# Volumes per atom of crystals that contain cobalt

This table holds calculated values for 10 crystals that contain cobalt. It gives their volumes per atom. PBE+U in VASP 6.6.1 was used. The mean atomic mass comes from the formula, not from the calculations.

| crystal | mean atomic mass (u) | volume per atom (Å³) |
|---|---|---|
| LiVCo2O6 (C2/m) | 27.2 | 10.5 |
| MnCoNi4O8 (F-43m) | 34.0 | 10.4 |
| LiCoSbO4 (Imma) | 35.9 | 11.8 |
| Sr3CoO4F (I4/mcm) | 45.0 | 14.9 |
| CrCo2ReO6 (R3) | 45.2 | 10.7 |
| GdCo4B4 (P4_2/nmc) | 48.5 | 9.8 |
| CsCoW2O8 (P-1) | 57.3 | 19.9 |
| LaCo2Bi2O7 (Cmc2_1) | 65.6 | 13.8 |
| V2MnCoSb2 (R3m) | 76.5 | 16.5 |
| Gd8Mg3Co (P6_3mc) | 115.8 | 28.9 |

The volume per atom is largest for Gd8Mg3Co (28.9 Å³) and smallest for GdCo4B4 (9.8 Å³). Crystals with a larger volume per atom mostly have a higher mean atomic mass. The tendency does not hold for LiCoSbO4 and GdCo4B4. The volume per atom of LiCoSbO4 is larger (11.8 Å³, against 9.8 Å³ for GdCo4B4). Its mean atomic mass is lower (35.9 u, against 48.5 u). Among the crystals, 7 contain oxygen. On average, their volume per atom is 13.1 Å³. The remaining crystals average 18.4 Å³.

The results say nothing about whether each crystal can be made. Some of them exist only on paper.